Below are 13 point defects in crystals that contain germanium with their defect formation energy, maximum shift of a host atom and outward shift of the neighbours. The values come from calculations with PET-OMAD-S, run in UPET.

| crystal | crystal structure | defect | defect formation energy (eV) | max. shift of a host atom (Å) | mean outward shift of neighbours (Å) |
|---|---|---|---|---|---|
| Si2GeC | P3m1 | Ge vacancy (site 2 of 3), cell of 35 atoms | −1.395 | 1.6 | −0.548 |
| Si2GeSnC2 | P3m1 | C vacancy (next to 4 Si), cell of 23 atoms | −0.472 | 1.3 | −0.246 |
| SiGe2Pb3 | P3m1 | Ge-on-Pb antisite (next to 1 Ge and 3 Si), cell of 24 atoms | −0.335 | 0.2 | −0.193 |
| Ge2TeSe | Cm | Se-on-Te antisite (site 1 of 3), cell of 36 atoms | −0.291 | 0.1 | −0.065 |
| SiGe3 | R3m | Si-on-Ge antisite (next to 3 Ge and 1 Si), cell of 28 atoms | −0.034 | 0.0 | −0.039 |
| Si3Ge | Pmm2 | Si-on-Ge antisite, +1% biaxial strain in the (100) plane, cell of 32 atoms | 0.028 | 0.0 | −0.036 |
| Si4GeC3 | P-43m | Si-on-C antisite, cell of 32 atoms | 0.568 | 0.3 | 0.314 |
| Ti9WGe6 | Amm2 | W-on-Ti antisite (site 4 of 4), cell of 32 atoms | 1.368 | 0.1 | 0.007 |
| Ti2SiGe | C2/m | Ti vacancy, cell of 31 atoms | 1.708 | 0.2 | −0.058 |
| Si3Ge7 | Imm2 | Ge vacancy (site 1 of 4), cell of 29 atoms | 2.363 | 2.2 | −0.607 |
| Si9Ge | R3m | Si vacancy (site 7 of 9), cell of 39 atoms | 2.521 | 1.6 | −0.552 |
| CaGaGe | P6_3/mmc | Ca vacancy (next to 6 Ge), cell of 35 atoms | 2.673 | 0.0 | 0.010 |
| Si7Ge | I-42m | Si vacancy (site 1 of 3), cell of 31 atoms | 3.282 | 0.3 | −0.286 |

There is no clear link between the defect formation energy and the outward shift of the neighbours here. The defect formation energy ranges from −1.395 eV for the Ge vacancy in Si2GeC to 3.282 eV for the Si vacancy in Si7Ge.

The defects are neutral. Their energies are for atoms exchanged with the pure elements.